This screening covers 8 crystals that contain silicon. For each crystal, the mean nearest-neighbour distance and formation energy were computed at the PET-OMat-S level using UPET 0.3.1.

```
crystal             mean nearest-neighbour distance (Å)  formation energy (eV/atom)
ZrTa2IrSi4 (Pm)                                  2.5174                     -0.4718
SiGe5Sb8 (Pm)                                    2.7193                      0.2725
Ga2Si3Ge (F222)                                  2.5708                      0.2375
BaSrSi4 (I-4m2)                                  2.6421                     -0.3374
Co3PdSi4 (Pm)                                    2.3003                     -0.5053
PdPt3Si4 (Cc)                                    2.4358                     -0.6377
Ti4Ni4Si2GeSn (Pm)                               2.4301                     -0.6386
HfVSi2 (R-3m)                                    2.5389                     -0.3397
```

In this table, formation energy and mean nearest-neighbour distance mostly rise together. A few crystals may depart from this. The trend does not hold for Ga2Si3Ge and BaSrSi4. Ga2Si3Ge has a higher formation energy than BaSrSi4 (0.2375 eV/atom and -0.3374 eV/atom). Its mean nearest-neighbour distance of 2.5708 Å is still smaller than the 2.6421 Å of BaSrSi4. The formation energy of SiGe5Sb8 is the highest in this set, at 0.2725 eV/atom. At the other end, Ti4Ni4Si2GeSn has a formation energy of -0.6386 eV/atom. Splitting the table helps here. The 3 crystals that contain germanium average -0.0429 eV/atom in formation energy, and the rest average -0.4584 eV/atom.